## Band gaps for a set of crystals that contain sulfur

Below are calculated values of the band gaps for 15 crystals that contain sulfur. The method is PBEsol+D3(BJ), and the program is GPAW 26.7.0. The structures used here come from an earlier relaxation with r2SCAN. The mean atomic mass in the table was not calculated. It is taken from the formula.

| crystal | band gap (eV) | mean atomic mass (u) |
|---|---|---|
| MgCd6Hg5Te6S6 (P31m) | 0.00 | 111 |
| Cd5HgSeS5 (P31m) | 0.65 | 83 |
| Zn3Te2S (Cmc2_1) | 1.38 | 81 |
| Ga2SeS (Pmn2_1) | 1.47 | 63 |
| GeSnSeS3 (P1) | 1.86 | 61 |
| CuInS2 (I-42d) | 0.00 | 61 |
| GaInS3 (P6_3/mmc) | 0.00 | 56 |
| Zn2GaAgS4 (Pmn2_1) | 1.55 | 55 |
| Ge2SeS3 (C2) | 2.18 | 53 |
| NaSbS2 (P4/mmm) | 0.00 | 52 |
| Mg2GaAgS4 (Pmn2_1) | 2.17 | 44 |
| Na2SrSiS4 (I-42m) | 2.92 | 36 |
| Mg3SeS2 (Cm) | 2.88 | 36 |
| MgS (P4_2/mnm) | 3.16 | 28 |
| LiHS (Pcca) | 3.31 | 13 |

The mean atomic mass is almost equal for Ge2SeS3 (53 u) and NaSbS2 (52 u). The band gap, however, is 2.18 eV for Ge2SeS3 and 0.00 eV for NaSbS2. In most cases, a higher mean atomic mass goes with a smaller band gap. The tendency fails for Ga2SeS and NaSbS2. Of the two, Ga2SeS has the higher mean atomic mass, with 63 u against 52 u. But the band gap of Ga2SeS is larger: 1.47 eV against 0.00 eV. Measured band gaps are usually larger than those from PBEsol+D3(BJ).